The following table contains the mean nearest-neighbour distance, density and formation energy of 7 crystals of space group P3m1 that contain tellurium. These values were obtained by calculation with PET-MAD-S 1.6+D3(BJ), run in UPET 0.3.1. The column of mean atomic mass followed from the formula alone and was not part of the calculated results. Not all of these crystals were necessarily accessible in practice. The calculations did not address this, and some structures were purely hypothetical.

```
crystal	mean nearest-neighbour distance (Å)	density (g/cm³)	mean atomic mass (u)	formation energy (eV/atom)
YAgTe2	2.8302	6.03	113	-1.08
ZnCd2Te3	2.7231	5.77	112	-0.53
In4TeSe2S	2.6655	5.40	97	-0.62
In8Te2Se3S3	2.6506	5.28	94	-0.63
Ga8Te2Se3S3	2.4420	4.84	72	-0.64
Al4Te2SeS	2.5159	3.65	59	-0.63
Al8Te2Se3S3	2.4498	3.32	50	-0.76
```

The order of the crystals by mean atomic mass matched their order by density without exception. Along the series Al8Te2Se3S3 3.32 g/cm³, Ga8Te2Se3S3 4.84 g/cm³, In8Te2Se3S3 5.28 g/cm³, where one element was exchanged for its heavier neighbour in the group, the density rose throughout.